For 13 crystals that contain oxygen, this entry gives band gap and effective electron mass as obtained from PBEsol calculations in VASP 6.6.1.

```
crystal              band gap (eV)  electron mass (mₑ)
RbClO4 (Cmcm)                  5.6                0.61
KLa2TaO6 (P2_1/c)              4.1                0.93
LiLa2TaO6 (P2_1/c)             3.9                2.16
La4LuSc3O12 (P-1)              3.8                1.35
La2O3 (Ia-3)                   3.4                0.64
Li2HfTeO6 (R3)                 3.1                0.80
HfTi2Pb3O9 (Cmmm)              2.0                0.71
Na2TiMoO6 (R3)                 2.0                1.29
BiSbO3 (R-3)                   1.9                0.75
CdPO3 (R3)                     1.3                1.53
InPO4 (Cmmm)                   1.0                0.24
Y2BiSb3Br2O8 (I4mm)            0.6                0.24
V2CuHO6 (R3)                   0.4                1.18
```

No clear relation between band gap and effective electron mass appears in this table.